### Calculated band gap, ionisation energy and electron affinity of films with (010) faces

The calculations cover 13 films with (010) faces. They were run with PBE in VASP. The table collects the resulting band gap, ionisation energy and electron affinity. The geometries come from an earlier relaxation with PBEsol.

\begin{tabular}{lrrrrr}
\hline
crystal & crystal structure & film & band gap (eV) & ionisation energy (eV) & electron affinity (eV) \\
\hline
SrSiN2(010) & P2\_1/c & 7.3 Å & 1.9 & 3.5 & 1.67 \\
InTe(010) & C2/m & 8.9 Å & 0.6 & 5.0 & 4.40 \\
TaNbO5(010) & Cm & 5.8 Å & 2.4 & 6.1 & 3.73 \\
TaAlO4(010) & Pbcn & 5.6 Å & 4.5 & 7.5 & 2.98 \\
Si4GeC(010) & Imm2 & 3.6 Å & 0.2 & 4.4 & 4.17 \\
Si2Ge2Cl(010) & – & 13 Å, H-capped, Cl at the surface & 0.3 & 5.6 & 5.24 \\
AlIn2Sb2P(010) & Imm2 & 4.4 Å & 0.6 & 4.5 & 3.92 \\
ZrHfSe2O2(010) & – & 7 Å, Se at the surface & 0.2 & 4.4 & 4.20 \\
GeSnTeSe(010) & Cm & 6.3 Å & 0.5 & 4.6 & 4.08 \\
Ge2SnTe3(010) & Cm & 4.2 Å & 0.5 & 4.3 & 3.90 \\
ZrHfO4(010) & Pc & 15.7 Å & 3.8 & 7.3 & 3.48 \\
Ge3Sn3Te3SeS2(010) & Cm & 6.2 Å & 0.5 & 4.5 & 3.99 \\
ZrHfS4(010) & P2\_1/m & 5.6 Å & 0.7 & 5.0 & 4.24 \\
\hline
\end{tabular}

A larger electron affinity usually means a smaller band gap in this table. The link is a tendency, not an exact one. Compare ZrHfS4(010) with Ge2SnTe3(010). The electron affinity of ZrHfS4(010) is larger, 4.24 eV against 3.90 eV. But the band gap of ZrHfS4(010) is larger, 0.7 eV against 0.5 eV. Consider the 4 crystals that contain oxygen. Their band gap averages 2.7 eV. For all other crystals, the average is 0.6 eV.